Minimum direct gap, volume per atom and formation energy for a set of crystals that contain tin

Listed here are 15 crystals that contain tin together with their minimum direct gap, volume per atom and formation energy, each calculated with rev-vdW-DF2 in VASP.

| crystal | minimum direct gap (eV) | volume per atom (Å³) | formation energy (eV/atom) |
|---|---|---|---|
| ZnSnO2 (Aem2) | 2.1 | 14.648 | -1.371 |
| SnPb3O4 (I4mm) | 1.9 | 19.847 | -1.306 |
| ZnGe2SnO4 (I4mm) | 1.4 | 14.903 | -1.306 |
| ZnGe2Sn3O6 (P4mm) | 1.3 | 16.534 | -1.301 |
| ZnSn3O4 (R3m) | 1.5 | 16.992 | -1.281 |
| CdSn3O4 (Cm) | 1.0 | 16.517 | -1.254 |
| SiSnTe2F2 (Pmn2_1) | 0.6 | 26.755 | -1.217 |
| SnICl (Pnma) | 2.4 | 31.094 | -1.016 |
| SnPbBr6 (P312) | 1.5 | 35.643 | -0.969 |
| CuSn2SbCl8 (P4mm) | 0.5 | 26.901 | -0.776 |
| MgSnP2S6 (C2) | 2.1 | 22.743 | -0.645 |
| PbSnS2 (Amm2) | 0.8 | 25.020 | -0.610 |
| Sn3Se2S4 (P-1) | 1.0 | 24.155 | -0.453 |
| Sn4TeSe3 (Pm) | 0.7 | 28.609 | -0.416 |
| Sn2BiSb3Te8 (Pm) | 0.2 | 33.050 | -0.196 |

Sn2BiSb3Te8 shows the highest formation energy, -0.196 eV/atom, whereas ZnSnO2 shows the lowest, -1.371 eV/atom. There is a general tendency for the volume per atom to be larger in crystals whose formation energy is higher.

The tendency does not hold for Sn3Se2S4 and SnICl. Although the formation energy of Sn3Se2S4 is higher (-0.453 eV/atom, compared with -1.016 eV/atom), its volume per atom of 24.155 Å³ is smaller than the 31.094 Å³ of SnICl. Taking the 6 crystals that contain oxygen as a group gives a mean formation energy of -1.303 eV/atom, compared with -0.700 eV/atom for the rest of the table.